Crystals that contain germanium: band gaps

Below are 12 crystals that contain germanium. The columns give their band gaps. These values come from G0W0@PBE calculations in VASP. All structures had been relaxed with r2SCAN+rVV10 before this step. The column for mean atomic mass needs no calculation. It follows directly from the formula.

| crystal | structure | band gap (eV) | mean atomic mass (u) |
|---|---|---|---|
| ScGeBi3Se7 | P3m1 | 0.964 | 108.1 |
| GeSnTeSe | Pmc2_1 | 0.568 | 99.5 |
| Ge2TeSe | P2_1/m | 0.407 | 88.0 |
| Ge4TeSe3 | Pm | 0.876 | 81.9 |
| Ge4TeSe2S | Pm | 0.960 | 76.0 |
| GeSe | Pnma | 1.171 | 75.8 |
| GeSnO2 | P4mm | 0.951 | 55.8 |
| GeO | P4/nmm | 1.310 | 44.3 |
| Ge2OF2 | C2/m | 4.689 | 39.9 |
| GeH | P-3m1 | 1.966 | 36.8 |
| GeSiC2 | P-6m2 | 2.072 | 31.2 |
| GeH2 | P2_12_12_1 | 1.667 | 24.9 |

Crystals with a larger band gap mostly have a lower mean atomic mass. This is a tendency, not a strict rule. An exception: ScGeBi3Se7 has a band gap of 0.964 eV, above the 0.876 eV of Ge4TeSe3. Its mean atomic mass, 108.1 u, is higher than the 81.9 u of Ge4TeSe3. Another exception follows from Ge2OF2 and GeH2. For Ge2OF2, the band gap is 4.689 eV. For GeH2, it is 1.667 eV. So Ge2OF2 has the larger band gap. The mean atomic mass of Ge2OF2, however, is higher: 39.9 u against 24.9 u.